For 7 crystals that contain zinc we calculated the elastic constant C33, bulk modulus and volume per atom with PBE in SIESTA, and the table collects the results.

```
crystal      structure  C33 (GPa)  bulk modulus (GPa)  volume per atom (Å³)
HfZnO3             R3c     256.05                 189                11.877
MgZnO2             R3m     215.74                 118                12.400
ZnBeS2            P3m1     182.05                  83                17.331
MgZnSe2           R-3m     118.30                  67                20.527
MgZnSe2            R3m      86.61                  54                25.338
Mg3Zn2CdSe6       P3m1      85.59                  50                26.766
Ca4Li2ZnCd        R-3m      53.85                  28                27.488
```

The bulk modulus spans from 28 GPa for Ca4Li2ZnCd up to 189 GPa for HfZnO3. The ranking by bulk modulus and the ranking by elastic constant C33 are identical here, crystal for crystal. If we split the table, the 3 crystals that contain selenium average 57 GPa in bulk modulus, and the others average 104 GPa.